## Volume per atom and band gap of crystals that contain potassium

What follows is a table of 20 crystals that contain potassium. The volume per atom and band gap given for each were calculated in Quantum ESPRESSO with PBE.

```
crystal	volume per atom (Å³)	band gap (eV)
KNbF6 (P4_2/mcm)	17.954	5.5
KScO2 (R-3m)	13.965	3.7
KLaBr3Cl (R3m)	35.079	3.5
K2SiO3 (C2/c)	18.768	2.8
KLi2AuO2 (I4mm)	14.864	2.7
CsKTeCl6 (F-43m)	33.280	2.7
CsKSnCl6 (F-43m)	32.077	2.5
KLiAu2S2 (Amm2)	26.320	1.9
KMnI3 (P6_3/mmc)	39.511	1.7
K3MoI6 (Fm-3m)	46.422	1.4
K3BrO (Pm-3m)	29.277	0.9
K3Bi (Fm-3m)	40.751	0.2
KP2 (cubic Laves)	20.450	0.0
KAsO3 (Fd-3m)	12.807	0.0
KNb2BiO6 (P4/mmm)	13.360	0.0
KLaRu2O6 (P4/mmm)	12.400	0.0
K5Br2N (P4/mmm)	34.060	0.0
KLiTi4O8 (F-43m)	12.043	0.0
CsKINO8 (I-4m2)	19.563	0.0
K4Sb3 (Cmcm)	41.390	0.0
```

Of all the crystals in the table, K3MoI6 has the largest volume per atom, 46.422 Å³, and KLiTi4O8 the smallest, 12.043 Å³. For the crystals at hand, the band gap does not follow the volume per atom in any recognisable way. The 9 crystals that contain oxygen have a mean volume per atom of 16.339 Å³, the others one of 33.390 Å³.

Band gaps calculated with PBE are usually smaller than measured ones. As a rule, PBE slightly overestimates volumes, so the densities it gives are slightly too low.